The table below lists the formation energies of 14 crystals that contain selenium, calculated with PBEsol in ABINIT. The mean atomic mass is not a product of the calculations. It is fixed by the chemical formula.

```
crystal              formation energy (eV/atom)  mean atomic mass (u)
TeSe (C2)                                −0.013                103.29
Bi4Te2Se (R-3m)                          −0.209                167.16
Zn2Pb6Te5Se3 (Amm2)                      −0.327                140.55
SnSe (rock salt)                         −0.450                 98.84
Cd2TeSe (R3m)                            −0.453                107.85
Sn2SeS (R-3m)                            −0.456                 87.11
Sn2Pb6TeSe7 (Pm)                         −0.484                135.06
ZnIn2Se4 (Aem2)                          −0.551                 87.27
Mg3Cd3Te5Se (Cm)                         −0.652                 93.93
Zn5SeS4 (R3m)                            −0.785                 53.41
HfTiSe4 (Pc)                             −1.055                 90.37
K2SeBr6 (Fm-3m)                          −1.057                 70.73
KLiNb2Se4 (P-3m1)                        −1.087                 68.47
Ca2TeSe (P4mm)                           −1.817                 71.68
```

Of the crystals in the table, TeSe has the highest formation energy (−0.013 eV/atom) and Ca2TeSe the lowest (−1.817 eV/atom). On the whole, the formation energy is higher where the mean atomic mass is higher, though the tendency is not strict. Sn2Pb6TeSe7 and SnSe run against this tendency. Sn2Pb6TeSe7 has the higher mean atomic mass of the two (135.06 u against 98.84 u), yet its formation energy is lower (−0.484 eV/atom against −0.450 eV/atom). Likewise, Mg3Cd3Te5Se does not follow the tendency when set beside Sn2SeS. Its mean atomic mass is higher (93.93 u against 87.11 u for Sn2SeS), and yet its formation energy (−0.652 eV/atom) is lower than that of Sn2SeS (−0.456 eV/atom). K2SeBr6 and Ca2TeSe have nearly the same mean atomic mass (70.73 u and 71.68 u) but clearly different values of the formation energy (−1.057 eV/atom and −1.817 eV/atom). Calculations of this kind do not establish whether all of these crystals can be made, and some of them exist only on paper.